**Table of elastic constant C13, elastic constant C33 and Poisson's ratio for crystals of two elements**

This step of the workflow collects the elastic constant C13, elastic constant C33 and Poisson's ratio of 12 crystals of two elements, each calculated with optB88-vdW using VASP 6.6.1.

```json
[
  {"crystal": "Se2C", "structure": "rutile", "C13 (GPa)": 6, "C33 (GPa)": 9.15, "Poisson's ratio": 0.365},
  {"crystal": "GeTe", "structure": "R3m", "C13 (GPa)": 21, "C33 (GPa)": 38.35, "Poisson's ratio": 0.226},
  {"crystal": "CdI2", "structure": "R-3m", "C13 (GPa)": 9, "C33 (GPa)": 23.68, "Poisson's ratio": 0.290},
  {"crystal": "Ta3In", "structure": "P4/mmm", "C13 (GPa)": 117, "C33 (GPa)": 192.69, "Poisson's ratio": 0.301},
  {"crystal": "AlNi", "structure": "R-3m", "C13 (GPa)": 89, "C33 (GPa)": 316.80, "Poisson's ratio": 0.322},
  {"crystal": "SiGe", "structure": "wurtzite", "C13 (GPa)": 22, "C33 (GPa)": 180.15, "Poisson's ratio": 0.197},
  {"crystal": "NbRe2", "structure": "I4/mmm", "C13 (GPa)": 216, "C33 (GPa)": 452.10, "Poisson's ratio": 0.317},
  {"crystal": "CdBr2", "structure": "R-3m", "C13 (GPa)": 11, "C33 (GPa)": 26.46, "Poisson's ratio": 0.303},
  {"crystal": "CS2", "structure": "rutile", "C13 (GPa)": 6, "C33 (GPa)": 10.69, "Poisson's ratio": 0.382},
  {"crystal": "InMo3", "structure": "P4/mmm", "C13 (GPa)": 133, "C33 (GPa)": 192.60, "Poisson's ratio": 0.320},
  {"crystal": "SiSn", "structure": "wurtzite", "C13 (GPa)": 22, "C33 (GPa)": 126.06, "Poisson's ratio": 0.231},
  {"crystal": "Zn3Pt", "structure": "P-6m2", "C13 (GPa)": 84, "C33 (GPa)": 169.80, "Poisson's ratio": 0.370}
]
```

At 0.382, the Poisson's ratio of CS2 is the highest in this set, while SiGe has the lowest Poisson's ratio, 0.197. In this table, the Poisson's ratio and the elastic constant C33 show no clear relation to each other. Although NbRe2 and InMo3 are close in Poisson's ratio (0.317 and 0.320), their elastic constant C33 is clearly not the same, at 452.10 GPa for NbRe2 and 192.60 GPa for InMo3.